Table of work function and density of states near the Fermi level for films with (001) faces

Table lists 17 films with (001) faces with work function and density of states near the Fermi level, calculated with PW91 in GPAW. Crystal structures were relaxed with PBE before these calculations.

| crystal | crystal structure | film | work function (eV) | DOS within 0.2 eV of the Fermi level (states/eV per atom) |
|---|---|---|---|---|
| Pt4Ir(001) | I4/m | 3.9 Å | 5.843 | 1.563 |
| NiCu3Pt(001) | – | 13 Å, Pt at the surface | 5.335 | 0.879 |
| FeReMo(001) | – | 13 Å, Re at the surface | 5.333 | 1.010 |
| Rh(001) | fcc | 5.7 Å | 4.978 | 1.602 |
| FeMo2(001) | – | 13 Å, Mo at the surface | 4.959 | 0.918 |
| Co(001) | fcc | 5.3 Å | 4.736 | 1.486 |
| MnSi(001) | P2_13 | 9.0 Å | 4.313 | 0.545 |
| Ga2Fe5B3(001) | – | 7 Å, Ga at the surface | 4.274 | 0.682 |
| AuSn4(001) | Ccce | 9.8 Å | 4.234 | 0.486 |
| TiMoC2(001) | – | 9 Å, Mo at the surface | 3.925 | 0.554 |
| ZrNi(001) | Cmcm | 12.2 Å | 3.916 | 0.847 |
| HfTiC2(001) | – | 9 Å, Hf at the surface | 3.915 | 0.188 |
| TiSi2(001) | – | 9 Å, Ti at the surface | 3.689 | 0.808 |
| HfTiSi4(001) | – | 9 Å, Hf at the surface | 3.628 | 0.591 |
| TaNb2C3(001) | I4/mmm | 6.7 Å | 3.581 | 0.387 |
| TiN(001) | rock salt | 10.6 Å | 2.959 | 0.435 |
| HfN(001) | rock salt | 9.1 Å | 2.320 | 0.457 |

Where the work function is larger, the density of states near the Fermi level is mostly higher too. Counterexample: work function of MnSi(001) is larger than that of ZrNi(001) (4.313 eV, 3.916 eV), yet the density of states near the Fermi level of MnSi(001) is lower (0.545 states/eV per atom, 0.847 states/eV per atom).

One more deviation concerns AuSn4(001) and TiSi2(001). Of the two, AuSn4(001) has the larger work function, 4.234 eV to 3.689 eV. Its density of states near the Fermi level (0.486 states/eV per atom) is nevertheless lower than that of TiSi2(001) (0.808 states/eV per atom). The 3 crystals that contain carbon average 0.376 states/eV per atom in density of states near the Fermi level. The others average 0.879 states/eV per atom. Of all entries, Rh(001) has the highest density of states near the Fermi level and HfTiC2(001) the lowest (1.602 states/eV per atom and 0.188 states/eV per atom).